Crystals of space group Imm2: calculated density, band gap and refractive index

For 9 crystals of space group Imm2, the density, band gap and refractive index were calculated with PBEsol in the unnamed code. The values are collected in the following table. As is usual for PBEsol, the calculated band gaps tend to be smaller than measured values.

| crystal | density (g/cm³) | band gap (eV) | long-wavelength refractive index |
|---|---|---|---|
| NaLi2C3 | 1.413 | 3.27 | 1.7 |
| Mg2Zn2CdSe5 | 4.572 | 1.36 | 2.5 |
| YScAl2O6 | 4.820 | 3.87 | 2.1 |
| AlGa2N3 | 5.211 | 2.41 | 2.3 |
| Zn2BeTe3 | 5.606 | 1.88 | 2.9 |
| K2TaNbO6 | 5.845 | 1.97 | 2.4 |
| BaSrHf2O6 | 8.072 | 3.91 | 2.2 |
| Au4Br3Cl | 8.162 | 1.58 | 2.4 |
| CaHf2PbO6 | 8.779 | 3.27 | 2.3 |

In general, a larger band gap goes with a lower refractive index, although the trend is not strict. The comparison of BaSrHf2O6 with NaLi2C3 departs from the trend: the band gap is 3.91 eV for BaSrHf2O6 and 3.27 eV for NaLi2C3, but the refractive index is 2.2 and 1.7, so BaSrHf2O6 has the higher value. Among these crystals, Zn2BeTe3 has the highest refractive index, at 2.9, and NaLi2C3 the lowest, at 1.7.